# Single layers: mean nearest-neighbour distance and work function

A table of 6 single layers is given below, with the mean nearest-neighbour distance and work function of each. These quantities were computed with PBE+D3(BJ), and GPAW 26.7.0 was used for the calculations.

```
crystal   mean nearest-neighbour distance (Å)  work function (eV)
ZrMo2S6                                  2.43               5.971
TaNbPdS6                                 2.41               5.604
Zr3TaSe8                                 2.65               5.040
YTe3                                     3.10               4.738
Zr3TaTe8                                 2.85               4.656
PdAs2                                    2.72               4.375
```

For YTe3, the mean nearest-neighbour distance is largest in the table, at 3.10 Å. For TaNbPdS6, it is smallest, at 2.41 Å. As a rule, crystals with a larger mean nearest-neighbour distance are seen to have a smaller work function, although there are exceptions. Not all crystals follow the trend, as YTe3 and PdAs2 show. The mean nearest-neighbour distance is larger for YTe3 (3.10 Å versus 2.72 Å), but the work function of YTe3, 4.738 eV, is larger than that of PdAs2, 4.375 eV.